### Crystals of space group P-1 that contain fluorine: Young's modulus, lattice parameter b, lattice parameter a and Debye temperature

This entry collects 7 crystals of space group P-1 that contain fluorine. For each one I list the Young's modulus, lattice parameter b, lattice parameter a and Debye temperature, calculated in UPET at the PET-MAD-S 1.6 level.

| crystal | Young's modulus (GPa) | b (Å) | a (Å) | elastic Debye temperature (K) |
|---|---|---|---|---|
| RbKAs2F12 | 28 | 4.901 | 4.90 | 239.8 |
| AlAgPt2F12 | 46 | 5.280 | 4.86 | 245.7 |
| AgGeF6 | 41 | 5.056 | 4.96 | 261.6 |
| KTlAs2F12 | 26 | 4.907 | 4.90 | 206.8 |
| AlCuPt2F12 | 62 | 5.337 | 4.91 | 291.7 |
| HfNF | 124 | 5.570 | 5.56 | 326.1 |
| AlAuPt2F12 | 39 | 5.267 | 4.83 | 211.7 |

As a rough rule, a higher Debye temperature comes with a larger lattice parameter a in these crystals. I note AlAgPt2F12 as an exception. Against KTlAs2F12, it has the higher Debye temperature (245.7 K against 206.8 K), while its lattice parameter a is smaller (4.86 Å against 4.90 Å). Mean lattice parameter a: 4.87 Å over the 3 crystals that contain platinum, 5.08 Å over all others.

Some of these crystals exist only on paper, and nothing in these calculations tells me whether they can be made.